For 7 films that contain oxygen we calculated the electron affinity, ionisation energy and minimum direct gap with BEEF-vdW, running VASP, and the results are summarised below. Relaxation of the structures had been done with HSE06 ahead of these runs.

```json
[
  {"crystal": "Ba3MoO6(010)", "crystal structure": "C2/m", "film": "6.0 Å", "electron affinity (eV)": 2.552, "ionisation energy (eV)": 4.58, "minimum direct gap (eV)": 2.024},
  {"crystal": "La2MgHfO6(11-20)", "crystal structure": "R-3", "film": "8.6 Å", "electron affinity (eV)": 2.569, "ionisation energy (eV)": 6.03, "minimum direct gap (eV)": 3.508},
  {"crystal": "LaBiTeO2(100)", "crystal structure": "I4mm", "film": "8.1 Å", "electron affinity (eV)": 2.745, "ionisation energy (eV)": 4.13, "minimum direct gap (eV)": 1.390},
  {"crystal": "LaZnPO(100)", "crystal structure": "P4/nmm", "film": "8.0 Å", "electron affinity (eV)": 2.812, "ionisation energy (eV)": 4.14, "minimum direct gap (eV)": 1.327},
  {"crystal": "RbReO4(001)", "crystal structure": "I4_1/a", "film": "9.7 Å", "electron affinity (eV)": 3.387, "ionisation energy (eV)": 7.86, "minimum direct gap (eV)": 4.470},
  {"crystal": "AlCuO2(10-10)", "crystal structure": "P6_3/mmc", "film": "9.9 Å", "electron affinity (eV)": 3.584, "ionisation energy (eV)": 5.09, "minimum direct gap (eV)": 2.181},
  {"crystal": "SnO2(110)", "crystal structure": "Pbcn", "film": "7.3 Å", "electron affinity (eV)": 5.998, "ionisation energy (eV)": 7.58, "minimum direct gap (eV)": 1.609}
]
```

In most cases a crystal with a larger minimum direct gap also has a higher ionisation energy. The tendency does not hold for AlCuO2(10-10) against SnO2(110): the minimum direct gap is larger for AlCuO2(10-10) (2.181 eV against 1.609 eV), whereas its ionisation energy is lower (5.09 eV against 7.58 eV). At the top end, RbReO4(001) reaches a minimum direct gap of 4.470 eV, and at the bottom end LaZnPO(100) has 1.327 eV.